# Data set: basal-plane thermal expansion coefficient at 300 K, Grüneisen parameter and elastic constant C13 of crystals of two elements

The table below collects the basal-plane thermal expansion coefficient at 300 K, Grüneisen parameter and elastic constant C13 for 12 crystals of two elements. Every value comes from a PET-OMAD-S calculation carried out in UPET.

| crystal | structure | basal-plane thermal expansion coefficient at 300 K (×10⁻⁶/K) | Grüneisen parameter at 300 K | C13 (GPa) |
|---|---|---|---|---|
| Al3Ni | P-6m2 | 28.05 | 2.794 | 71.58 |
| LaC2 | I4/mmm | 24.66 | 2.505 | 16.48 |
| PdTe | NiAs type | 12.84 | 2.253 | 83.68 |
| Al3Pt | P-6m2 | 23.93 | 1.717 | 81.75 |
| MoSi2 | I4/mmm | 7.32 | 1.651 | 94.35 |
| CrSi2 | P6_422 | 9.01 | 1.620 | 121.52 |
| Mg3As2 | P-3m1 | 16.95 | 1.562 | 29.98 |
| VP | NiAs type | 11.08 | 1.483 | 141.49 |
| SnTe | R3m | 13.87 | 1.445 | 37.24 |
| VB2 | P6/mmm | 3.83 | 1.345 | 139.21 |
| BeO | P4_2/mnm | 0.50 | 0.862 | 117.82 |
| SiGe3 | P-4m2 | 1.51 | 0.529 | 49.32 |

- The Grüneisen parameter ranges from 0.529 for SiGe3 up to 2.794 for Al3Ni.
- In general, the Grüneisen parameter follows the basal-plane thermal expansion coefficient at 300 K: where the basal-plane thermal expansion coefficient at 300 K is larger, the Grüneisen parameter is usually larger too.
- An example that runs the other way is SnTe, whose basal-plane thermal expansion coefficient at 300 K of 13.87 ×10⁻⁶/K is larger than the 7.32 ×10⁻⁶/K of MoSi2, while its Grüneisen parameter, 1.445, is smaller than the 1.651 found for MoSi2.
- The crystals Mg3As2 and PdTe likewise depart from the tendency. Although Mg3As2 has the larger basal-plane thermal expansion coefficient at 300 K of the two, 16.95 ×10⁻⁶/K against 12.84 ×10⁻⁶/K for PdTe, it shows the smaller Grüneisen parameter, 1.562 against 2.253.